# Crystals of space group R32: calculated minimum direct gap and formation energy

We compute the minimum direct gap and formation energy of 15 crystals of space group R32 with PBEsol, using GPAW, and collect the results in the table below. Unlike the other columns, the mean atomic mass is not a calculated result. It follows from the formula alone.

```
crystal    minimum direct gap (eV)  mean atomic mass (u)  formation energy (eV/atom)
SnPbBi2O6                     0.76                 83.99                      −1.106
YAlS3                         1.79                 42.41                      −1.524
CrFeO3                        0.32                 31.17                      −1.613
CaTiCo2O6                     0.31                 30.18                      −1.893
AlIn3O6                       1.81                 46.74                      −1.951
ZnSiO3                        3.60                 28.29                      −2.114
HfAl2PbO6                     3.01                 53.56                      −2.585
ScInO3                        3.09                 41.55                      −2.599
ScAl2BiO6                     2.45                 40.39                      −2.647
Sc2ZrPbO6                     2.30                 48.43                      −2.884
BaZrAl2O6                     3.09                 37.85                      −2.947
YAlO3                         4.31                 32.78                      −3.181
BaSc2ZrO6                     3.02                 41.45                      −3.260
ScAlO3                        4.51                 23.99                      −3.270
LaLuAl2O6                     4.91                 46.38                      −3.318
```

- The formation energy and the minimum direct gap run in opposite directions: where the formation energy is higher, the minimum direct gap is usually smaller.
- One exception is ZnSiO3: its formation energy is higher than that of Sc2ZrPbO6 (−2.114 eV/atom against −2.884 eV/atom), yet its minimum direct gap is larger (3.60 eV against 2.30 eV).
- BaSc2ZrO6 and LaLuAl2O6 have nearly the same formation energy (−3.260 eV/atom and −3.318 eV/atom) but clearly different minimum direct gap (3.02 eV and 4.91 eV).
- Averaged over the 8 crystals that contain aluminium, the minimum direct gap is 3.23 eV. The other crystals give a mean of 1.91 eV.